Band gap, volume per atom, density and transverse speed of sound across crystals of two elements

So we have 6 crystals of two elements. For each, the table shows the band gap, volume per atom, density and transverse speed of sound, calculated with LDA+SOC. The code was the unnamed code.

```
crystal,band gap (eV),volume per atom (Å³),density (g/cm³),transverse speed of sound (km/s)
Y2O3 (P-3m1),4.14,12.88,5.8,3.16
TaPd (R-3m),0.00,15.60,15.3,2.21
Y2S3 (P-3m1),1.50,21.96,4.1,2.22
ThAl2 (P6/mmm),0.00,22.29,7.1,3.00
PtPb2 (fluorite),0.00,24.27,13.9,1.18
Y2Se3 (P-3m1),0.91,25.03,5.5,1.72
```

Which crystal has the highest transverse speed of sound? That's Y2O3, at 3.16 km/s. The lowest belongs to PtPb2, at 1.18 km/s. Now compare the transverse speed of sound with the volume per atom. A higher transverse speed of sound mostly comes with a smaller volume per atom. But look at ThAl2 and TaPd. ThAl2 has the higher transverse speed of sound, 3.00 km/s against 2.21 km/s. Yet its volume per atom is larger: 22.29 Å³ against 15.60 Å³. Take Y2O3 3.16 km/s, Y2S3 2.22 km/s, Y2Se3 1.72 km/s. One element swaps for the next one down the group. The transverse speed of sound falls each time. Here's a pair worth a look. Transverse speed of sound: 2.21 km/s for TaPd, 2.22 km/s for Y2S3. Close. Volume per atom: 15.60 Å³ and 21.96 Å³. Not close.